Calculations with MACE-MPA-0 in MACE give the mean nearest-neighbour distance and surface energy of 15 films with (100) faces that contain phosphorus, collected in the table.

| crystal | crystal structure | film | mean nearest-neighbour distance (Å) | surface energy (J/m²) |
|---|---|---|---|---|
| Mn2CoNiP2(100) | Pmn2_1 | 6.8 Å | 2.261 | 1.83 |
| MnRuP2(100) | Pmn2_1 | 8.9 Å | 2.267 | 1.51 |
| Ga5SbP4(100) | Imm2 | 8.0 Å | 2.379 | 0.60 |
| YCoCuP2(100) | I-4m2 | 7.7 Å | 2.336 | 1.34 |
| LuCoCuP2(100) | I-4m2 | 3.8 Å | 2.298 | 1.29 |
| Al2GaAs2P(100) | I-4m2 | 6.0 Å | 2.397 | 0.66 |
| Nb2As3P(100) | C2/m | 13.8 Å | 2.606 | 0.94 |
| Ga2InB2P5(100) | I-4m2 | 5.4 Å | 2.132 | 0.62 |
| AlIn4SbP4(100) | I-4 | 18.7 Å | 2.515 | 0.72 |
| CoP(100) | Pnma | 12.5 Å | 2.200 | 2.07 |
| NbP2(100) | C2/m | 15.4 Å | 2.416 | 1.83 |
| AlGa2P3(100) | Cmc2_1 | 11.6 Å | 2.347 | 0.64 |
| GaIn4As4P(100) | I-4m2 | 6.3 Å | 2.570 | 0.51 |
| In3AsP2(100) | I-4m2 | 4.3 Å | 2.532 | 0.45 |
| Ga2PN(100) | Pmn2_1 | 3.5 Å | 1.966 | 0.37 |

The surface energy and the mean nearest-neighbour distance show no clear relation in this table. With 2.606 Å, Nb2As3P(100) shows the largest mean nearest-neighbour distance. Ga2PN(100) shows the smallest, with 1.966 Å.